# Calculated surface energy and minimum direct gap of films with (010) faces

Here we look at 14 films with (010) faces. Their surface energy and minimum direct gap, given in the table, come from calculations with PBEsol carried out in GPAW.

| crystal | crystal structure | film | surface energy (J/m²) | minimum direct gap (eV) |
|---|---|---|---|---|
| YNbO4(010) | C2/c | 16.4 Å | 1.308 | 3.3 |
| Zn5Te4Se(010) | Cm | 4.2 Å | 0.287 | 2.4 |
| SrCa3O4(010) | C2/m | 6.9 Å | 1.393 | 2.2 |
| CsGaSe3(010) | P2_1/c | 12.8 Å | 0.108 | 1.9 |
| ZnCd3Se4(010) | Cm | 6.3 Å | 0.331 | 1.8 |
| MgSnO2(010) | P2_1/m | 7.1 Å | 0.788 | 1.7 |
| Rb2S(010) | Pnma | 10.1 Å | 0.239 | 1.6 |
| ScAlN2(010) | Pmmn | 4.4 Å | 1.179 | 1.5 |
| ZrS2(010) | P2_1/c | 9.5 Å | 1.070 | 1.0 |
| Ge2SeS(010) | Cm | 7.7 Å | 0.309 | 0.9 |
| AlGa2Sb3(010) | Imm2 | 19.5 Å | 0.548 | 0.9 |
| NaBiS2(010) | Fdd2 | 11.6 Å | 0.315 | 0.9 |
| In4SbAsP2(010) | Cm | 6.4 Å | 0.579 | 0.6 |
| Cu2GeSe3(010) | Cc | 11.8 Å | 0.426 | 0.3 |

In this set of crystals, knowing the surface energy tells us little about the minimum direct gap. The surface energy ranges from 0.108 J/m² for CsGaSe3(010) up to 1.393 J/m² for SrCa3O4(010). Taking the 3 crystals that contain oxygen as one group, we find a mean surface energy of 1.163 J/m², and for all other crystals 0.490 J/m².